The shear modulus and density of 6 crystals of three elements were obtained from rev-vdW-DF2 calculations performed with CP2K 2026.2 and are collected in the table.

| crystal | structure | shear modulus (GPa) | density (g/cm³) |
|---|---|---|---|
| Al3SbAs2 | Imm2 | 36 | 3.81 |
| In3AsP2 | I-4m2 | 27 | 4.86 |
| SiPbC2 | P-6m2 | 12 | 5.74 |
| Ge4Se3S | Pm | 19 | 4.91 |
| LiGaS2 | I-42d | 22 | 2.89 |
| Zn2SeS | P-4m2 | 29 | 4.63 |

Where the shear modulus is higher, the density is mostly lower. A departure from this tendency is seen for Zn2SeS and LiGaS2. Although the shear modulus of Zn2SeS (29 GPa) is higher than that of LiGaS2 (22 GPa), its density is higher, at 4.63 g/cm³ against 2.89 g/cm³. The density ranges from 2.89 g/cm³ for LiGaS2 to 5.74 g/cm³ for SiPbC2.